Calculations with PET-OMat-S in UPET gave the mean nearest-neighbour distance and surface energy of 15 films with (10-10) faces, which are collected in the table.

```
crystal        crystal structure    film  mean nearest-neighbour distance (Å)  surface energy (J/m²)
TaAl(10-10)                 R-3m   6.7 Å                                 2.79                   1.72
HfTiN2(10-10)              P-3m1   5.3 Å                                 2.12                   1.56
Ir(10-10)                    hcp  14.1 Å                                 2.69                   2.21
MnCo(10-10)                 R-3m   3.5 Å                                 2.34                   2.73
Al3Pt2(10-10)              P-3m1  11.0 Å                                 2.50                   1.78
Hf(10-10)                    hcp   8.2 Å                                 3.07                   1.95
HfSi(10-10)            NiAs type   9.7 Å                                 2.67                   1.29
ZnHgS2(10-10)             P6_3mc  10.2 Å                                 2.37                   0.26
Ni2Cu7(10-10)              P-31m   7.5 Å                                 2.45                   1.93
Cu2Ag(10-10)               P-3m1   9.3 Å                                 2.55                   1.05
CoTe(10-10)            NiAs type  10.0 Å                                 2.55                   0.52
CoAg(10-10)                 R-3m   3.9 Å                                 2.50                   1.15
Ru(10-10)                    hcp  11.8 Å                                 2.63                   2.83
Tc(10-10)                    hcp  11.8 Å                                 2.67                   2.57
RuRe(10-10)                 R-3m   4.7 Å                                 2.50                   2.78
```

A plot of the mean nearest-neighbour distance against the surface energy for these crystals would show no clear trend. Of all entries, Ru(10-10) has the highest surface energy (2.83 J/m²) and ZnHgS2(10-10) the lowest (0.26 J/m²).